The table below lists the change in volume per atom, substitution energy and distance to the site's neighbours of 9 manganese-doped crystals that contain boron, as calculated with MACE-MPA-0 in MACE.

| crystal | crystal structure | defect | change in volume (%) | substitution energy (eV) | mean distance to neighbours (Å) |
|---|---|---|---|---|---|
| ScB2 | P6/mmm | Mn-doped, cell of 24 atoms | -3.46 | 1.621 | 2.4573 |
| ThWB4 | Cmmm | Mn-doped, cell of 24 atoms | -1.96 | -0.335 | 2.3817 |
| Ru3OsB8 | Amm2 | Mn-doped, cell of 36 atoms | -0.87 | 0.126 | 2.1665 |
| OsB2 | Pmmn | Mn-doped, cell of 24 atoms | -1.34 | -0.310 | 2.1544 |
| FeCoNi2B4 | Pm | Mn-doped, cell of 32 atoms | 0.29 | -0.135 | 2.1365 |
| FeB4 | Pnnm | Mn-doped, cell of 40 atoms | 0.30 | -0.645 | 2.1362 |
| Fe2CoNiB4 | Pm | Mn-doped, cell of 32 atoms | -0.04 | -0.212 | 2.1313 |
| LaAl2Ru2B | P4/mmm | Mn-doped, cell of 24 atoms | -0.48 | 0.800 | 2.0938 |
| YCo2B2 | I4/mmm | Mn-doped, cell of 25 atoms | 0.43 | 0.541 | 2.0212 |

The change in volume per atom and the distance to the site's neighbours tend to move in opposite directions: where the change in volume per atom is larger, the distance to the site's neighbours is mostly smaller. One exception is Mn-doped FeCoNi2B4. Its change in volume per atom of 0.29 % exceeds the -0.48 % of Mn-doped LaAl2Ru2B, while its distance to the site's neighbours, at 2.1365 Å, is larger than that of Mn-doped LaAl2Ru2B, at 2.0938 Å.